The table below covers 7 crystals of space group P3m1. For each one it gives the density and basal-plane Drude plasma energy as I computed them with PBE in VASP.

| crystal | density (g/cm³) | basal-plane Drude plasma energy (eV) |
|---|---|---|
| Al3CoCu | 4.74 | 5.03 |
| Ga3CoCu | 7.55 | 4.99 |
| In3CoCu | 8.25 | 4.48 |
| NbMo2CN2 | 8.52 | 4.21 |
| NiPdGe | 9.25 | 5.41 |
| ZrHf2CN2 | 11.11 | 6.95 |
| NbW2CN2 | 13.00 | 4.50 |

The basal-plane Drude plasma energy ranges from 4.21 eV for NbMo2CN2 up to 6.95 eV for ZrHf2CN2. I can't see any clear relation between the density and the basal-plane Drude plasma energy in this table. Replacing one element by the next one down its group (Al3CoCu 5.03 eV, Ga3CoCu 4.99 eV, In3CoCu 4.48 eV) lowers the basal-plane Drude plasma energy every time.